Calculated defect formation energy and maximum shift of a host atom of iridium vacancies

For 13 iridium vacancies, the table gives the defect formation energy and maximum shift of a host atom as calculated with PBEsol in the unnamed plane-wave code.

```
crystal      crystal structure                                             defect  defect formation energy (eV)  max. shift of a host atom (Å)
NbIr2BiS8                    –  Ir vacancy (site 2 of 2), sheet, cell of 35 atoms                         3.904                          0.617
Pt7Ir                     Cmmm                       Ir vacancy, cell of 31 atoms                         0.854                          0.056
RhIrO4                    Cmmm                       Ir vacancy, cell of 23 atoms                         4.378                          0.128
Nb3Ir                    Pm-3n                       Ir vacancy, cell of 31 atoms                         3.527                          0.015
TiIr2WO8                  Immm                       Ir vacancy, cell of 23 atoms                         0.577                          0.252
La2CuIr4Si3              P-4m2         Ir vacancy (site 1 of 3), cell of 29 atoms                         2.784                          0.128
Ti2PdIrSi4                  Pm                       Ir vacancy, cell of 31 atoms                         2.024                          0.913
VIr3                    I4/mmm         Ir vacancy (site 1 of 2), cell of 31 atoms                         3.236                          0.054
IrBiO4                    C2/c                       Ir vacancy, cell of 35 atoms                         5.378                          0.402
Pd2PtIrSi4                  Pm                       Ir vacancy, cell of 31 atoms                         2.437                          0.184
LaIrSi3                   I4mm                       Ir vacancy, cell of 44 atoms                         3.695                          0.119
TaCo2Ir                 P4/mmm                       Ir vacancy, cell of 31 atoms                         3.084                          0.090
Al4CuIr                   I422                       Ir vacancy, cell of 23 atoms                         2.674                          0.145
```

Knowing the defect formation energy of a crystal here says little about its maximum shift of a host atom.